**Films with (001) faces that contain indium: mean nearest-neighbour distance and surface energy**

The table lists mean nearest-neighbour distance and surface energy for 9 films with (001) faces that contain indium. All values were calculated with SevenNet-0 in SevenNet.

<table>
<tr><th>crystal</th><th>crystal structure</th><th>film</th><th>mean nearest-neighbour distance (Å)</th><th>surface energy (J/m²)</th></tr>
<tr><td>TaInSe2S2(001)</td><td>P2_1/c</td><td>6.3 Å</td><td>2.40</td><td>0.01</td></tr>
<tr><td>LaInO3(001)</td><td>Pnma</td><td>11.5 Å</td><td>2.21</td><td>0.96</td></tr>
<tr><td>In2Ni3Bi2(001)</td><td>C2/m</td><td>15.4 Å</td><td>2.60</td><td>0.56</td></tr>
<tr><td>In2O3(001)</td><td>C2/m</td><td>19.8 Å</td><td>2.14</td><td>0.70</td></tr>
<tr><td>AlInO3(001)</td><td>C2/m</td><td>11.7 Å</td><td>1.85</td><td>1.31</td></tr>
<tr><td>TaInO4(001)</td><td>P2/c</td><td>10.3 Å</td><td>1.96</td><td>1.13</td></tr>
<tr><td>InTe(001)</td><td>rock salt</td><td>18.9 Å</td><td>3.03</td><td>0.09</td></tr>
<tr><td>InN(001)</td><td>rock salt</td><td>7.0 Å</td><td>2.34</td><td>0.48</td></tr>
<tr><td>In(001)</td><td>bcc</td><td>5.7 Å</td><td>3.22</td><td>0.30</td></tr>
</table>

A tendency is seen: as the surface energy rises, the mean nearest-neighbour distance mostly falls. The trend is not followed by In(001) and TaInSe2S2(001). The surface energy of In(001) is higher (0.30 J/m², against 0.01 J/m² for TaInSe2S2(001)), while the mean nearest-neighbour distance of In(001), at 3.22 Å, is larger than the 2.40 Å of TaInSe2S2(001). The largest mean nearest-neighbour distance is found for In(001) (3.22 Å), the smallest for AlInO3(001) (1.85 Å).